### Computed band gap on the k-point mesh, formation energy and maximum atomic spin moment for crystals that contain cobalt

Calculated values of the band gap on the k-point mesh, formation energy and maximum atomic spin moment for 8 crystals that contain cobalt are summarized below. The calculations used PBE+U as implemented in VASP 6.6.1. Zero stands for any gap under 0.1 eV.

```
crystal      structure  gap on the k-point mesh (eV)  formation energy (eV/atom)  max. spin moment of an atom (μB)
CoWO3F          P2_1/c                          2.08                      -2.005                               2.7
NbInCo2O6           P1                          2.08                      -2.058                               2.7
NaCo2SbO4       P4/nmm                          1.96                      -1.513                               2.6
Mg2CoO3F          Pnma                          1.73                      -2.498                               3.0
K2Co3Ge5O14        P-1                          1.28                      -1.946                               2.7
Tl2Co2O3      P4_32_12                          0.85                      -0.936                               2.6
CoNi3Ag4O8        C2/m                          0.00                      -0.732                               1.7
Ba3CoIrO6         C2/c                          0.00                      -2.281                               2.6
```

Crystals with a larger maximum atomic spin moment tend to have a lower formation energy, although the trend is not strict. An example that departs from the trend is K2Co3Ge5O14. Its maximum atomic spin moment of 2.7 μB lies above the 2.6 μB of Ba3CoIrO6, yet its formation energy is higher: -1.946 eV/atom against -2.281 eV/atom.